I computed maximum gap near the Fermi level, distance to the site's neighbours and change in volume per atom for 11 point defects in crystals that contain silicon with PBE, using VASP. The results are in the table.

```json
[
  {"crystal": "Si7Ge3", "crystal structure": "C2", "defect": "In-doped, cell of 30 atoms", "max. gap near the Fermi level (eV)": 0.482, "mean distance to neighbours (Å)": 2.5624, "change in volume (%)": 1.618},
  {"crystal": "HfNiSi", "crystal structure": "I-4m2", "defect": "Al-doped, −0.75% biaxial strain in the (001) plane, cell of 24 atoms", "max. gap near the Fermi level (eV)": 0.551, "mean distance to neighbours (Å)": 2.5321, "change in volume (%)": 0.796},
  {"crystal": "Si5Ge", "crystal structure": "Imm2", "defect": "P-doped, cell of 30 atoms", "max. gap near the Fermi level (eV)": 0.594, "mean distance to neighbours (Å)": 2.3832, "change in volume (%)": -0.741},
  {"crystal": "SiGe5N8", "crystal structure": "I-4", "defect": "6.25% S", "max. gap near the Fermi level (eV)": 1.155, "mean distance to neighbours (Å)": 2.2444, "change in volume (%)": 5.758},
  {"crystal": "HfSiO4", "crystal structure": "I4_1/amd", "defect": "Sc-doped, cell of 36 atoms", "max. gap near the Fermi level (eV)": 5.119, "mean distance to neighbours (Å)": 2.2376, "change in volume (%)": 0.397},
  {"crystal": "SiC", "crystal structure": "I-4m2", "defect": "P-doped, +1% biaxial strain in the (001) plane, cell of 32 atoms", "max. gap near the Fermi level (eV)": 0.842, "mean distance to neighbours (Å)": 2.1778, "change in volume (%)": 1.924},
  {"crystal": "MgSiO3", "crystal structure": "C2/m", "defect": "Li-doped, cell of 30 atoms", "max. gap near the Fermi level (eV)": 4.528, "mean distance to neighbours (Å)": 2.1468, "change in volume (%)": 0.307},
  {"crystal": "Si2GeN4", "crystal structure": "Cc", "defect": "In-doped, cell of 28 atoms", "max. gap near the Fermi level (eV)": 2.990, "mean distance to neighbours (Å)": 2.0741, "change in volume (%)": 3.445},
  {"crystal": "Si3SnO8", "crystal structure": "P2/m", "defect": "6.25% N", "max. gap near the Fermi level (eV)": 1.939, "mean distance to neighbours (Å)": 1.9604, "change in volume (%)": 0.910},
  {"crystal": "Si3Ge3N8", "crystal structure": "P-6", "defect": "6.25% O", "max. gap near the Fermi level (eV)": 2.451, "mean distance to neighbours (Å)": 1.9452, "change in volume (%)": 1.870},
  {"crystal": "SiO2", "crystal structure": "P6_322", "defect": "Ga-doped, cell of 36 atoms", "max. gap near the Fermi level (eV)": 5.144, "mean distance to neighbours (Å)": 1.8272, "change in volume (%)": 2.503}
]
```

Where the distance to the site's neighbours is larger, the maximum gap near the Fermi level is mostly smaller. Compare Sc-doped HfSiO4 and Si3SnO8 with 6.25% N. The distance to the site's neighbours of Sc-doped HfSiO4 is larger (2.2376 Å against 1.9604 Å), but its maximum gap near the Fermi level, 5.119 eV, is larger than that of Si3SnO8 with 6.25% N, 1.939 eV. The 4 crystals that contain oxygen have a mean maximum gap near the Fermi level of 4.183 eV. The others average 1.295 eV.